### Crystals that contain tungsten: net spin moments per atom

For 12 crystals that contain tungsten, the net spin moments per atom were calculated with LAK, using VASP. The results are gathered in the table below. The crystal structures were relaxed beforehand with PBE, a different method from the one used for these values. The mean atomic mass follows from the formula alone, so it is not among the calculated results.

```
crystal,net moment per atom (μB),mean atomic mass (u)
MnW (Cmmm),1.137,119.39
VWO4 (P2_1/c),0.500,49.80
VWSb2 (P-3m1),0.492,119.58
VWO4 (I-4m2),0.469,49.80
V3WO8 (Pmmm),0.354,38.72
NiWO4 (P2/c),0.333,51.09
TiV2WO8 (C2/m),0.333,38.47
HfTiWMoO8 (Pmmm),0.331,52.84
VWCl2F6 (Fm-3m),0.304,41.97
CoNi2WO6 (R3),0.300,45.62
HfV2WSi4 (Pm),0.256,72.07
CrWO4 (Cmmm),0.000,49.97
```

The net spin moment per atom ranges from 0.000 μB for CrWO4 to 1.137 μB for MnW. The mean atomic mass and the net spin moment per atom seem to vary independently of each other in this table. Although MnW and VWSb2 differ little in mean atomic mass (119.39 u against 119.58 u), their net spin moments per atom are clearly apart: 1.137 μB against 0.492 μB.